**Calculated values of band gaps across crystals of space group R-3m that contain oxygen**

For 16 crystals of space group R-3m that contain oxygen, we calculated the band gaps with PBEsol, using CP2K 2026.2, and the results are collected in the table below. The crystal structures used here had been relaxed beforehand with a different method, r2SCAN. The column for mean atomic mass is derived from each formula and does not depend on the calculations.

```
crystal     band gap (eV)  mean atomic mass (u)
NaCoO2               0.83                  28.5
ScAlCO               0.31                  25.0
HfNb3O8              0.00                  48.8
K2MgC2O6             3.98                  20.2
ZrSiO4               1.48                  30.6
Sr3Ta2O8             3.97                  57.9
HfTiO4               1.51                  48.4
NaNiO2               0.00                  28.4
InAuO2               0.00                  85.9
HfTi3O8              1.35                  37.5
Ba2ZrHfO6            3.33                  64.0
Y4Zr3HfO14           2.91                  46.9
Cs2O                 0.94                  93.9
LiNiO2               0.00                  24.4
Li3PdRu3O8           0.00                  37.2
HfSiO4               1.75                  45.1
```

The 3 crystals that contain zirconium have a mean band gap of 2.57 eV, while the others average 1.13 eV. No clear connection between the mean atomic mass and the band gap emerges from these values.

The band gaps reported here come from PBEsol, which usually gives smaller values than measurement.